# Calculated density, formation energy and volume per atom of crystals that contain rubidium

My calculations with SevenNet-0 in SevenNet gave the density, formation energy and volume per atom of the 13 crystals that contain rubidium shown in the table. I did not calculate the mean atomic mass, since it can be worked out from the chemical formula alone.

| crystal | structure | density (g/cm³) | formation energy (eV/atom) | mean atomic mass (u) | volume per atom (Å³) |
|---|---|---|---|---|---|
| CsRbSnCl6 | F-43m | 3.04 | −1.59 | 61 | 33.40 |
| Rb2Al2SO3 | R-3m | 3.10 | −2.24 | 38 | 20.44 |
| CsRbCl2O6 | R3m | 3.12 | −0.79 | 39 | 20.52 |
| Rb4ClF3 | Pm-3m | 3.22 | −2.42 | 54 | 28.00 |
| Rb2HfCl6 | Fm-3m | 3.31 | −2.08 | 62 | 31.31 |
| Rb2TeBrF6 | Fm-3m | 3.37 | −2.08 | 49 | 24.30 |
| Rb3ScI6 | Fm-3m | 3.38 | −1.51 | 106 | 52.19 |
| CsRbSn2Br6 | P4/mmm | 3.83 | −1.33 | 94 | 40.55 |
| RbCdCO3F | P-6m2 | 4.32 | −1.77 | 40 | 15.20 |
| RbReO4 | I4_1/a | 4.62 | −1.93 | 56 | 20.12 |
| RbGaCuN2 | P-4m2 | 4.75 | 0.14 | 49 | 17.27 |
| RbLaO2 | R-3m | 5.31 | −2.66 | 64 | 20.03 |
| RbKLa2Sn4O12 | I4/mmm | 6.37 | −2.12 | 53 | 13.94 |

For these crystals, knowing the formation energy does not tell me much about the volume per atom. The formation energy ranges from −2.66 eV/atom for RbLaO2 to 0.14 eV/atom for RbGaCuN2. A similar formation energy does not mean a similar volume per atom here. Rb2HfCl6 and RbKLa2Sn4O12 have formation energies of −2.08 eV/atom and −2.12 eV/atom, but volumes per atom of 31.31 Å³ and 13.94 Å³.